**Volume per atom, lattice parameter c and density in crystals of space group Pmn2_1 that contain silicon**

The volume per atom, lattice parameter c and density of 9 crystals of space group Pmn2_1 that contain silicon follow. They were calculated with Quantum ESPRESSO, using LDA. The mass column needs no calculation. The formula fixes it.

```
crystal	mean atomic mass (u)	volume per atom (Å³)	c (Å)	density (g/cm³)
SiGeO4	27	8.423	4.2625	5.4
SiPbO4	50	10.476	4.4182	7.9
Ni4SiGe3	60	12.437	5.6372	8.0
NiPdSi2	55	12.961	5.7719	7.1
PdPtSi2	89	14.443	5.9402	10.3
HfTi3Si4	54	14.706	4.9942	6.1
ZrVSi2	50	14.726	5.0227	5.6
Pt2SiGe	123	15.202	5.9368	13.4
LaTiSi2	61	18.748	5.2870	5.4
```

The largest lattice parameter c belongs to PdPtSi2, at 5.9402 Å. The smallest lattice parameter c belongs to SiGeO4, at 4.2625 Å. As a rule, the mean atomic mass is higher where the lattice parameter c is larger. The rule is not strict. Not every pair fits. For NiPdSi2 the lattice parameter c is 5.7719 Å and the mean atomic mass is 55 u. For LaTiSi2 they are 5.2870 Å and 61 u. The mean atomic mass of NiPdSi2 is lower, although its lattice parameter c is larger.